The table below lists the band gap and ionisation energy I have calculated so far for 10 films with (110) faces, using PBE+D3 in SIESTA. Before these calculations, the structures had been relaxed with PBEsol.

\begin{tabular}{lrrrr}
\hline
crystal & crystal structure & film & band gap (eV) & ionisation energy (eV) \\
\hline
CsSrCl3(110) & Cmcm & 8.3 Å & 5.1 & 6.6 \\
LuPO4(110) & I4\_1/amd & 4.8 Å & 4.4 & 7.3 \\
SiO2(110) & rutile & 5.9 Å & 4.0 & 8.1 \\
Cs2InAgF6(110) & Fm-3m & 9.6 Å & 2.3 & 5.9 \\
MgO(110) & rock salt & 11.9 Å & 2.2 & 4.3 \\
MgZnO2(110) & P4/mmm & 8.5 Å & 1.5 & 4.5 \\
NaAgO(110) & I4/mmm & 13.2 Å & 1.5 & 3.8 \\
AlAs(110) & zinc blende & 18.1 Å & 0.9 & 5.2 \\
Rb2Se3(110) & Cmc2\_1 & 18.7 Å & 0.8 & 3.6 \\
AlSb(110) & zinc blende & 10.9 Å & 0.5 & 4.7 \\
\hline
\end{tabular}

On the whole, a larger band gap is mostly found in the crystals whose ionisation energy is higher. The trend does not hold for AlAs(110) and MgO(110). Although the ionisation energy of AlAs(110) is higher (5.2 eV compared with 4.3 eV), its band gap of 0.9 eV is smaller than the 2.2 eV of MgO(110). I find the highest ionisation energy for SiO2(110), at 8.1 eV, and the lowest ionisation energy for Rb2Se3(110), at 3.6 eV.